Bulk modulus, elastic constant C13 and maximum zone-centre phonon frequency without LO shift of crystals that contain cadmium

This exercise uses 9 crystals that contain cadmium. Their bulk modulus, elastic constant C13 and maximum zone-centre phonon frequency without LO shift come from calculations with PET-OMAD-S in UPET.

| crystal | structure | bulk modulus (GPa) | C13 (GPa) | max. phonon at Γ, no LO shift (cm⁻¹) |
|---|---|---|---|---|
| MgCd2Te3 | P3m1 | 38.5 | 27 | 251.07 |
| Cd5Te4Se | I4/mmm | 54.8 | 28 | 145.06 |
| BaSrCd10 | P6/mmm | 46.9 | 33 | 175.88 |
| Cd3TeSeS | P3m1 | 49.0 | 35 | 262.12 |
| MgCd2Se3 | P3m1 | 49.3 | 36 | 281.52 |
| CdAg2GeTe4 | I-42m | 45.0 | 38 | 215.13 |
| MgCd2S3 | P3m1 | 58.3 | 42 | 351.40 |
| Cd4HgS5 | P3m1 | 59.9 | 44 | 293.93 |
| Li2CdAg | F-43m | 47.6 | 46 | 348.32 |

Of all the crystals, Li2CdAg has the highest elastic constant C13. It is 46 GPa. At the other end stands MgCd2Te3, with 27 GPa. As a rule, the maximum zone-centre phonon frequency without LO shift is higher in the crystals whose elastic constant C13 is higher. The rule is not strict. Not every pair follows the trend. Take BaSrCd10 and MgCd2Te3, with an elastic constant C13 of 33 GPa and 27 GPa. The maximum zone-centre phonon frequency without LO shift values are 175.88 cm⁻¹ and 251.07 cm⁻¹. So the maximum zone-centre phonon frequency without LO shift of BaSrCd10 is lower, against the trend.